Calculated distance to the site's neighbours and maximum gap near the Fermi level of point defects in crystals that contain sulfur

Each row of the table is one of 12 point defects in crystals that contain sulfur. The columns give distance to the site's neighbours and maximum gap near the Fermi level, calculated with PBE+D3(BJ) and the unnamed program.

```
crystal     crystal structure                                              defect  mean distance to neighbours (Å)  max. gap near the Fermi level (eV)
WS2                       R3m                           P-doped, cell of 36 atoms                             2.43                                0.79
HfS2                CdI2 type                          Ti-doped, cell of 27 atoms                             2.45                                0.62
WMoS4                   P-6m2  11.1% Sc, −0.5% biaxial strain in the (0001) plane                             2.47                                0.78
W3Se2S4                    Cm                                            8.33% Cl                             2.49                                0.81
WSeS                     P3m1                          Cl-doped, cell of 36 atoms                             2.49                                0.53
WMo3S8                     Cm                          Sc-doped, cell of 48 atoms                             2.49                                0.41
W4Se5S3                    Cm                          As-doped, cell of 24 atoms                             2.55                                0.73
SnS2                CdI2 type   12.5% P, −1.6% biaxial strain in the (0001) plane                             2.58                                0.51
HfSnS4                  P-3m1                                              25% Sb                             2.60                                0.45
Al2Ga2Se3S               P3m1                          Bi-doped, cell of 48 atoms                             2.74                                0.45
In4TeSe2S                P3m1                          Br-doped, cell of 32 atoms                             2.86                                0.21
ZrSeS                    P3m1                           I-doped, cell of 27 atoms                             2.96                                0.49
```

Next we compare the distance to the site's neighbours with the maximum gap near the Fermi level. Crystals with a larger distance to the site's neighbours mostly have a smaller maximum gap near the Fermi level. W3Se2S4 with 8.33% Cl and Ti-doped HfS2 run against this tendency. Although W3Se2S4 with 8.33% Cl has the larger distance to the site's neighbours (2.49 Å, compared with 2.45 Å for Ti-doped HfS2), its maximum gap near the Fermi level of 0.81 eV is larger than the 0.62 eV of Ti-doped HfS2. We find the same kind of exception for SnS2 with 12.5% P and Sc-doped WMo3S8. Here SnS2 with 12.5% P has the larger distance to the site's neighbours, 2.58 Å compared with 2.49 Å. Its maximum gap near the Fermi level should then follow the tendency. Instead, the maximum gap near the Fermi level of SnS2 with 12.5% P is larger, at 0.51 eV compared with 0.41 eV for Sc-doped WMo3S8. For W3Se2S4 with 8.33% Cl the maximum gap near the Fermi level is 0.81 eV, the largest value in the table. For Br-doped In4TeSe2S it is 0.21 eV, the smallest value.